The table lists the change in volume per atom and distance to the site's neighbours of 9 point defects in crystals that contain tin, calculated with LDA in GPAW 26.7.0.

| crystal | crystal structure | defect | change in volume (%) | mean distance to neighbours (Å) |
|---|---|---|---|---|
| Ge3Sn | Pmn2_1 | 16.7% B | -12.499 | 2.110 |
| SnO | P4/nmm | 25% Sb, +0.5% biaxial strain in the (001) plane | -3.415 | 2.165 |
| Si2GeSn | Pmma | 12.5% As | -0.901 | 2.562 |
| Ge7Sn | Pmm2 | As-doped, cell of 32 atoms | -0.750 | 2.508 |
| TiSnS4 | P-3m1 | 6.25% Cl | -0.590 | 2.666 |
| Si5Ge4Sn3 | P3m1 | As-doped, cell of 36 atoms | 0.174 | 2.481 |
| Si4Ge5Sn | Cm | Al-doped, cell of 30 atoms | 0.662 | 2.437 |
| CoSn2 | I4/mcm | 25% Sb | 0.841 | 3.098 |
| Sn2SeS3 | P3m1 | 8.33% I | 4.858 | 2.990 |

- CoSn2 with 25% Sb had the largest distance to the site's neighbours in the table (3.098 Å), and Ge3Sn with 16.7% B had the smallest distance to the site's neighbours (2.110 Å).
- A larger change in volume per atom generally went together with a larger distance to the site's neighbours.
- Al-doped Si4Ge5Sn and Si2GeSn with 12.5% As did not follow this tendency. Al-doped Si4Ge5Sn had the larger change in volume per atom of the two (0.662 % against -0.901 %), but its distance to the site's neighbours of 2.437 Å was smaller than the 2.562 Å of Si2GeSn with 12.5% As.